This table brings together 10 crystals of space group P-4m2 and their volume per atom, elastic constant C33 and band gap. The numbers come from GFN1-xTB calculations run in tblite 0.8.0. We did not calculate the mean atomic mass. It is simply worked out from the chemical formula.

\begin{tabular}{lrrrr}
\hline
crystal & mean atomic mass (u) & volume per atom (Å³) & C33 (GPa) & band gap (eV) \\
\hline
SiGe3 & 61 & 23.718 & 108.13 & 0.196 \\
TaSi3Ge4 & 69 & 22.524 & 127.97 & 0.000 \\
Ge3C & 57 & 18.279 & 152.01 & 0.000 \\
AlB3P4 & 23 & 14.135 & 237.44 & 1.103 \\
NbSi3C4 & 28 & 11.954 & 264.48 & 0.000 \\
TiSi3C4 & 23 & 11.317 & 259.04 & 0.759 \\
VSi5C6 & 22 & 11.181 & 249.74 & 0.000 \\
GeC3 & 27 & 8.622 & 583.59 & 3.231 \\
SiC3 & 16 & 8.207 & 646.88 & 1.994 \\
GeSnC14 & 22 & 7.307 & 613.74 & 3.692 \\
\hline
\end{tabular}

Looking down the elastic constant C33 column, the largest value belongs to SiC3 (646.88 GPa) and the smallest to SiGe3 (108.13 GPa). A higher elastic constant C33 mostly goes with a smaller volume per atom in this table, although the trend is not strict. NbSi3C4 goes against this: its elastic constant C33 is higher than that of VSi5C6 (264.48 GPa against 249.74 GPa), yet its volume per atom is larger (11.954 Å³ against 11.181 Å³).